The 7 crystals with the wurtzite structure below are listed with their minimum direct gap and lattice parameter a, computed by LDA in GPAW 26.7.0. The column of mean atomic mass is obtained directly from the composition.

| crystal | minimum direct gap (eV) | mean atomic mass (u) | a (Å) |
|---|---|---|---|
| AgI | 1.088 | 117.39 | 4.50 |
| AgCl | 0.812 | 71.66 | 4.15 |
| BeTe | 2.850 | 68.31 | 3.91 |
| BeSe | 4.058 | 43.99 | 3.59 |
| BeS | 5.008 | 20.54 | 3.39 |
| BAs | 2.312 | 42.87 | 3.33 |
| LiF | 7.482 | 12.97 | 3.10 |

No crystal in the table exceeds AgI in lattice parameter a (4.50 Å), and none falls below LiF (3.10 Å). The table shows a broad positive relation between lattice parameter a and mean atomic mass: a larger lattice parameter a usually accompanies a higher mean atomic mass. Counter to this, BeS combines a larger lattice parameter a than BAs (3.39 Å against 3.33 Å) with a lower mean atomic mass (20.54 u against 42.87 u).